# How crystals of space group P-4m2 compare: formation energy and bulk modulus

This table covers 14 crystals of space group P-4m2. Its columns show the formation energy and bulk modulus. Each value is the result of a calculation with PET-OMat-S, done in UPET 0.3.1.

```
crystal      formation energy (eV/atom)  bulk modulus (GPa)
GaBP2                            -0.196               110.5
Mn4GaCo2Si                       -0.280               185.1
RuW7                              0.159               278.2
InAlSb2                          -0.118                43.0
GeSn2C                            0.601                65.8
Ni2PBr                           -0.106                69.4
TiNb3Co8                         -0.195               199.8
GaInN2                           -0.193               140.3
Li2FeTe2                         -0.496                24.6
V3Fe3Co2                         -0.078               193.0
Li2Co3Ni3C2                      -0.026               169.7
Si11Sn                            0.052                80.5
MnFe3CoNi3                        0.016                97.9
Mn3In2Re3C2                       0.176               145.8
```

In this set, the bulk modulus does not track the formation energy. The two seem unrelated. The 3 crystals that contain carbon have a mean formation energy of 0.250 eV/atom. The others average -0.130 eV/atom. GeSn2C has the highest formation energy in the table, at 0.601 eV/atom. Li2FeTe2 has the lowest, at -0.496 eV/atom.